### Maximum shift of a host atom and outward shift of the neighbours of aluminium vacancies

Each of the 12 aluminium vacancies in this table has its maximum shift of a host atom and outward shift of the neighbours from a PBEsol calculation run in GPAW.

| crystal | crystal structure | defect | max. shift of a host atom (Å) | mean outward shift of neighbours (Å) |
|---|---|---|---|---|
| LiAl | I4_1/amd | Al vacancy, −0.75% biaxial strain in the (001) plane, cell of 31 atoms | 0.389 | -0.20 |
| Al5GaAs6 | Pmm2 | Al vacancy (site 3 of 3), cell of 23 atoms | 0.364 | -0.25 |
| Al3BAs4 | R3m | Al vacancy (site 3 of 3), cell of 31 atoms | 0.288 | -0.28 |
| Ga3AlAs4 | I222 | Al vacancy, +0.5% biaxial strain in the (100) plane, cell of 31 atoms | 0.249 | -0.24 |
| Al5As4P | I-4 | Al vacancy (next to 4 As), cell of 29 atoms | 0.247 | -0.24 |
| Al5Co2 | P6_3/mmc | Al vacancy (next to 6 Al and 6 Co), cell of 27 atoms | 0.186 | -0.07 |
| Al2Ga | C2/c | Al vacancy (site 2 of 2), cell of 35 atoms | 0.150 | -0.06 |
| Al10WMo | P312 | Al vacancy (site 2 of 5), cell of 35 atoms | 0.133 | -0.04 |
| AlP | wurtzite | Al vacancy, cell of 35 atoms | 0.089 | -0.09 |
| HfAl3 | I4/mmm | Al vacancy (site 1 of 3), cell of 31 atoms | 0.055 | -0.02 |
| TiTaAl2 | Amm2 | Al vacancy (next to 4 Al, 6 Ta and 2 Ti), cell of 23 atoms | 0.054 | -0.02 |
| Nb6AlIn | Pm-3 | Al vacancy, cell of 31 atoms | 0.041 | 0.03 |

Of all the crystals listed, the Al vacancy in LiAl has the largest maximum shift of a host atom (0.389 Å) and the Al vacancy in Nb6AlIn the smallest maximum shift of a host atom (0.041 Å). In most rows, maximum shift of a host atom and outward shift of the neighbours pull in opposite directions: a larger maximum shift of a host atom usually comes with a smaller outward shift of the neighbours. One pair that goes against it is the Al vacancy in LiAl and the Al vacancy in Al3BAs4. Although the Al vacancy in LiAl has the larger maximum shift of a host atom, 0.389 Å compared with 0.288 Å, its outward shift of the neighbours of -0.20 Å is larger than the -0.28 Å of the Al vacancy in Al3BAs4. Averaged over the 4 crystals that contain arsenic, the maximum shift of a host atom comes to 0.287 Å. For the others it is 0.137 Å.